The following table reports calculated maximum atomic spin moment and volume per atom for 12 crystals of four elements. The calculations were made with PBE+U, and VASP 6.6.1 was used throughout. It should be understood that the mean atomic mass follows from the formula and is not a calculated result.

| crystal | structure | max. spin moment of an atom (μB) | mean atomic mass (u) | volume per atom (Å³) |
|---|---|---|---|---|
| MgGaCoO4 | Imma | 0.0 | 30.99 | 10.2 |
| Rb2K4V2O7 | Pc | 0.9 | 36.08 | 20.2 |
| Nb2VTlO8 | C2/c | 1.9 | 47.43 | 12.3 |
| Ba3CrIr2O9 | P6_3/mmc | 2.8 | 66.16 | 13.8 |
| CsHfCoF7 | Cmcm | 2.8 | 50.33 | 15.5 |
| RbK2CrO3 | C2/m | 2.8 | 37.67 | 19.8 |
| Mg3MnB2O8 | Pmc2_1 | 3.3 | 19.82 | 9.7 |
| Li3Fe2NiO6 | C2/m | 4.2 | 23.93 | 9.2 |
| Li5V2Fe5O12 | C2 | 4.3 | 25.32 | 9.6 |
| LiFeAs2O7 | C2 | 4.3 | 29.51 | 12.2 |
| VMn2P2O9 | I4cm | 4.6 | 26.20 | 14.4 |
| Gd7In6Ni5Ge3 | P-6 | 6.9 | 109.57 | 21.5 |

Of the crystals in the table, Gd7In6Ni5Ge3 has the largest volume per atom, at 21.5 Å³, and Li3Fe2NiO6 the smallest, at 9.2 Å³. As a rule, the volume per atom and the mean atomic mass rise together in this table, although individual crystals may depart from this. The tendency does not hold for Rb2K4V2O7 and Ba3CrIr2O9. With a volume per atom of 20.2 Å³, Rb2K4V2O7 lies above Ba3CrIr2O9 at 13.8 Å³, yet the mean atomic mass of Rb2K4V2O7 is lower, with 36.08 u against 66.16 u. These calculations leave open whether every crystal listed can be synthesised. Several of them exist only on paper.